The table we put together listed the work function, surface energy and density of states near the Fermi level of 8 films that contain nickel, all calculated with LDA in Quantum ESPRESSO 7.5.

```
crystal         crystal structure    film  work function (eV)  surface energy (J/m²)  DOS within 0.2 eV of the Fermi level (states/eV per atom)
NiGe(100)                    Pnma  10.5 Å                4.88                    2.2                                                      0.434
NiCu(001)                    C2/m   4.2 Å                5.04                    2.4                                                      1.428
VNi2(001)                    Immm  11.1 Å                5.28                    3.3                                                      1.157
NiPd(11-20)                  R-3m   3.9 Å                5.10                    2.4                                                      1.898
AlNi2Bi(100)               Pmn2_1   7.9 Å                4.60                    1.4                                                      0.539
Fe2CoNiB2(110)               Fmm2   3.5 Å                4.87                    3.1                                                      0.900
InNiCu(11-20)                P3m1   6.3 Å                4.84                    1.4                                                      0.527
Ni3CuPt2(001)                P2/m  12.5 Å                5.79                    2.0                                                      1.752
```

- The largest work function in the table belonged to Ni3CuPt2(001) (5.79 eV), and the smallest work function belonged to AlNi2Bi(100) (4.60 eV).
- We saw work function follow density of states near the Fermi level in the main, so that a higher density of states near the Fermi level usually went with a larger work function.
- AlNi2Bi(100) and NiGe(100) were among the cases that broke the trend. With 0.539 states/eV per atom, AlNi2Bi(100) had a density of states near the Fermi level that was higher than the 0.434 states/eV per atom of NiGe(100), and still its work function of 4.60 eV was smaller than the 4.88 eV of NiGe(100).